**Ionisation energy, minimum direct gap and surface energy of films with (11-20) faces**

Below are the ionisation energy, minimum direct gap and surface energy of 8 films with (11-20) faces. They come from r2SCAN+D4 calculations in the unnamed plane-wave code.

| crystal | crystal structure | film | ionisation energy (eV) | minimum direct gap (eV) | surface energy (J/m²) |
|---|---|---|---|---|---|
| Li4CuAgSb2(11-20) | R3m | 11.5 Å | 3.54 | 0.411 | 0.6 |
| GaCuO2(11-20) | R-3m | 8.9 Å | 4.72 | 1.003 | 1.4 |
| Cd2PCl(11-20) | R3m | 8.6 Å | 5.51 | 1.304 | 0.3 |
| In5Sb2P3(11-20) | R3m | 8.7 Å | 5.11 | 1.319 | 0.6 |
| CaCu2S2(11-20) | P-3m1 | 15.4 Å | 4.00 | 1.598 | 0.8 |
| ZnHgO2(11-20) | P3m1 | 5.1 Å | 6.29 | 1.957 | 0.6 |
| MgCdS2(11-20) | P3m1 | 8.1 Å | 6.60 | 3.014 | 0.6 |
| MgO(11-20) | wurtzite | 5.0 Å | 5.59 | 3.397 | 1.6 |

The minimum direct gap is largest for MgO(11-20), at 3.397 eV, and smallest for Li4CuAgSb2(11-20), at 0.411 eV. Ionisation energy and minimum direct gap mostly rise together. A higher ionisation energy usually comes with a larger minimum direct gap. An exception is Cd2PCl(11-20). Its ionisation energy of 5.51 eV is higher than the 4.00 eV of CaCu2S2(11-20). Its minimum direct gap of 1.304 eV is smaller than the 1.598 eV of CaCu2S2(11-20). The ionisation energy of Cd2PCl(11-20) (5.51 eV) is close to that of MgO(11-20) (5.59 eV). The minimum direct gap, however, is 1.304 eV for Cd2PCl(11-20) and 3.397 eV for MgO(11-20).